### Calculated effective hole mass and minimum direct gap of crystals that contain silicon

The table below gives the effective hole mass and minimum direct gap of 8 crystals that contain silicon. All values were obtained from LDA calculations carried out in GPAW. The crystal structures used in these calculations had previously been relaxed with PBE.

\begin{tabular}{lrrr}
\hline
crystal & structure & hole mass (mₑ) & minimum direct gap (eV) \\
\hline
HfSi2SnO8 & I-4m2 & 2.291 & 2.485 \\
HfSi2GeO8 & I-4m2 & 2.004 & 1.172 \\
Hf2SiSnO8 & Cmm2 & 1.973 & 2.605 \\
SnSiO4 & C2 & 1.958 & 2.325 \\
Hf2SiGeO8 & Cmmm & 1.717 & 1.364 \\
ZrSiGeN4 & Pm & 1.383 & 1.812 \\
Si3SnO8 & Immm & 1.376 & 2.995 \\
Si4SnC5 & Imm2 & 0.592 & 0.997 \\
\hline
\end{tabular}

The effective hole mass gives no useful indication of the minimum direct gap for the crystals listed here.